The maximum atomic spin moment and density of states near the Fermi level of 11 point defects in crystals that contain copper are listed in the table below. All values were calculated at the PBE level with GPAW 26.7.0.

```
crystal,crystal structure,defect,max. spin moment of an atom (μB),DOS within 0.4 eV of the Fermi level (states/eV per atom)
Cu2As2O7,C2,25% Ag,0.582,0.188
CoNiCu4,R-3m,"Ni vacancy, cell of 23 atoms",1.646,1.031
Co3Cu3Pt2,P-4m2,25% Ir,1.887,1.040
Cu4O3,I4_1/amd,"Cu vacancy (2-fold site), cell of 27 atoms",0.425,0.453
Cu2Pt,P-3m1,"Fe-doped, cell of 27 atoms",2.808,0.435
Cu,fcc,"Co-doped, cell of 27 atoms",0.972,0.401
Ti3NiCu2S8,R-3m,"Cd-doped, cell of 28 atoms",0.944,0.425
Co3Cu,P-6m2,16.7% Ni,1.734,1.012
Al4CuRh,I422,"Mn-doped, cell of 24 atoms",1.894,0.462
Cu2Sb,P4/nmm,"Fe-doped, cell of 24 atoms",2.104,0.379
CuAu7,Fm-3m,"Mn-doped, cell of 32 atoms",4.099,0.289
```

The maximum atomic spin moment ranges from 0.425 μB for the Cu vacancy in Cu4O3 to 4.099 μB for Mn-doped CuAu7. The maximum atomic spin moment does not vary in any systematic way with the density of states near the Fermi level for these crystals.